Films with (11-20) faces and their minimum direct gap and ionisation energy

The table below lists the minimum direct gap and ionisation energy of 8 films with (11-20) faces, all calculated at the HSE06@PBE level with GPAW 26.7.0. The geometries used here are those obtained from an earlier relaxation with PBE.

\begin{tabular}{lrrrr}
\hline
crystal & crystal structure & film & minimum direct gap (eV) & ionisation energy (eV) \\
\hline
Na3Li3Sb2(11-20) & P3m1 & 10.1 Å & 1.260 & 3.7 \\
Al2SbAs(11-20) & R3m & 4.2 Å & 2.458 & 5.7 \\
BaPbSeS(11-20) & R3m & 9.0 Å & 2.741 & 4.6 \\
CsRbH2(11-20) & R-3m & 8.8 Å & 2.993 & 3.8 \\
Al2CS(11-20) & P3m1 & 3.5 Å & 3.064 & 5.8 \\
Ca2Zn2SeS3(11-20) & P3m1 & 8.3 Å & 3.318 & 5.9 \\
Y2O3(11-20) & P-3m1 & 5.5 Å & 3.744 & 5.1 \\
Al2O3(11-20) & R-3 & 7.3 Å & 5.265 & 8.6 \\
\hline
\end{tabular}

On the whole, crystals with a larger minimum direct gap also have a higher ionisation energy, though the tendency is not without exceptions. Compare CsRbH2(11-20) with Al2SbAs(11-20): the minimum direct gap is larger for CsRbH2(11-20) (2.993 eV, against 2.458 eV), whereas the ionisation energy is lower (3.8 eV, against 5.7 eV). A similar departure is seen for Y2O3(11-20) relative to Al2CS(11-20): with a minimum direct gap of 3.744 eV against 3.064 eV, Y2O3(11-20) has the larger value, and yet its ionisation energy is lower, 5.1 eV compared with 5.8 eV for Al2CS(11-20). At 5.265 eV, the minimum direct gap of Al2O3(11-20) is the largest in the table, whereas that of Na3Li3Sb2(11-20), at 1.260 eV, is the smallest.